We start from a table of 18 films that contain gallium. For each one it gives the band gap, electron affinity and ionisation energy, as calculated with PBE0@PBE in GPAW 26.7.0. A relaxation with PBEsol preceded these calculations and provided the crystal structures.

| crystal | crystal structure | film | band gap (eV) | electron affinity (eV) | ionisation energy (eV) |
|---|---|---|---|---|---|
| AlGaO3(10-11) | R-3 | 8.1 Å | 5.35 | 3.67 | 9.013 |
| GaPN2O(010) | Cm | 13.2 Å | 5.17 | 3.42 | 8.587 |
| AlGa2N3(11-20) | P3m1 | 6.3 Å | 3.88 | 3.21 | 7.088 |
| GaAlN2(100) | P-4m2 | 11.0 Å | 4.04 | 2.93 | 6.971 |
| Li2Ga2S3O(11-20) | – | 8 Å, O at the surface | 4.16 | 2.79 | 6.948 |
| Ga2AsP(11-20) | P3m1 | 3.9 Å | 3.30 | 3.14 | 6.437 |
| AlGaB2N4(11-20) | P3m1 | 5.7 Å | 4.05 | 2.26 | 6.311 |
| Ga2Se3(010) | Cc | 17.5 Å | 2.88 | 3.42 | 6.303 |
| AlGa2AsP2(010) | Imm2 | 7.8 Å | 2.51 | 3.61 | 6.117 |
| GaP(110) | zinc blende | 11.5 Å | 2.41 | 3.69 | 6.095 |
| GaIn2P3(11-20) | P3m1 | 8.1 Å | 2.64 | 3.41 | 6.043 |
| Ga3AsP2(010) | Cm | 5.8 Å | 1.63 | 4.39 | 6.028 |
| AlGaIn2As3P(010) | Cm | 8.2 Å | 2.44 | 3.42 | 5.864 |
| Ga3As2P(11-20) | P3m1 | 9.9 Å | 2.08 | 3.73 | 5.806 |
| GaIn2As2P(010) | Cm | 6.2 Å | 1.70 | 4.07 | 5.774 |
| GaIn2AsP2(010) | Imm2 | 8.2 Å | 2.36 | 3.39 | 5.748 |
| Ga5InAs6(010) | Cm | 18.2 Å | 1.97 | 3.61 | 5.576 |
| Ga5SbAs4(100) | Imm2 | 6.1 Å | 1.31 | 4.27 | 5.576 |

In this set, no crystal has an electron affinity above that of Ga3AsP2(010) (4.39 eV), and none has one below that of AlGaB2N4(11-20) (2.26 eV). If we order the crystals by band gap, the electron affinity mostly falls along the list. Not every pair follows this. Although AlGaO3(10-11) has a larger band gap than GaIn2AsP2(010) (5.35 eV against 2.36 eV), its electron affinity is larger (3.67 eV against 3.39 eV).